## Band gaps across crystals of three elements, calculated values

The table below lists the band gaps of 20 crystals of three elements, which I calculated with DD-r2SCANH in VASP 6.6.1. The crystal structures were relaxed beforehand with r2SCAN. Unlike the calculated columns, the mean atomic mass needs nothing beyond the formula.

```
crystal                mean atomic mass (u)  band gap (eV)
Sc2Si2O7 (C2/m)                       23.46            8.1
Hf3SnO8 (P-43m)                       65.18            6.6
Mg5ZnO6 (P4/mmm)                      23.57            6.3
ZrHf3O8 (Cmmm)                        62.89            5.8
ZrSnO4 (Pc)                           45.66            5.7
YVO4 (I4_1/a)                         33.97            5.1
ZnBeS2 (I-42d)                        34.63            4.6
CaMg3C8 (Immm)                        17.42            4.4
ScVO4 (I4_1/a)                        26.65            4.4
Al2GaN3 (P4/nmm)                      27.62            4.3
ScAuO2 (P6_3/mmc)                     68.48            3.4
ZnBeTe2 (P-4m2)                       82.40            2.8
MgCdTe2 (R3m)                         97.98            2.5
LuInN2 (I4_1/amd)                     79.45            2.2
LiZnN (half-Heusler)                  28.78            2.0
Sn2SeS3 (R-3m)                        68.76            1.9
GaInP2 (P-4m2)                        61.62            1.8
IrSbSe (P2_13)                       130.98            1.8
Ca4Bi2O (I4/mmm)                      84.90            1.6
TaTlPt (half-Heusler)                193.47            1.3
```

I find the largest band gap for Sc2Si2O7, 8.1 eV, and the smallest band gap for TaTlPt, 1.3 eV. In general, a larger band gap goes with a lower mean atomic mass in this set, with some exceptions.

Not every crystal fits. Compared with Al2GaN3, Hf3SnO8 has a larger band gap (6.6 eV versus 4.3 eV) but a higher mean atomic mass (65.18 u versus 27.62 u). Mean band gap: 5.2 eV for the 9 crystals that contain oxygen, 2.7 eV for the others.